Calculated volume per atom and density of states near the Fermi level of crystals of space group P2_1

Calculated values of volume per atom and density of states near the Fermi level for 13 crystals of space group P2_1 follow. Method: PBEsol. Program: VASP 6.6.1. Unlike the other columns, the mean atomic mass follows directly from the formula.

| crystal | volume per atom (Å³) | DOS within 0.2 eV of the Fermi level (states/eV per atom) | mean atomic mass (u) |
|---|---|---|---|
| VMnSi2 | 12.02 | 0.80 | 40.5 |
| VFeSi2 | 11.82 | 0.83 | 40.7 |
| NbMnSi2 | 13.61 | 0.67 | 51.0 |
| Ni2SiGe | 11.93 | 0.37 | 54.5 |
| NiPdSi2 | 12.63 | 0.30 | 55.3 |
| Ga2FeCo | 12.27 | 0.94 | 63.6 |
| MnGaFeAs | 12.60 | 0.66 | 63.9 |
| InFe2P | 13.54 | 0.70 | 64.4 |
| Al2CoIr | 12.96 | 0.62 | 76.3 |
| Al2CuPt | 13.89 | 0.26 | 78.1 |
| MgAlPt2 | 15.13 | 0.41 | 110.4 |
| Re2SiGe | 14.05 | 0.69 | 118.3 |
| ZnBeHg2 | 17.75 | 0.28 | 118.9 |

Where the volume per atom is larger, the mean atomic mass is usually higher too. NbMnSi2 has a larger volume per atom than MnGaFeAs (13.61 Å³ against 12.60 Å³). Its mean atomic mass is nevertheless lower: 51.0 u against 63.9 u. Of all entries, ZnBeHg2 shows the largest volume per atom (17.75 Å³) and VFeSi2 the smallest volume per atom (11.82 Å³).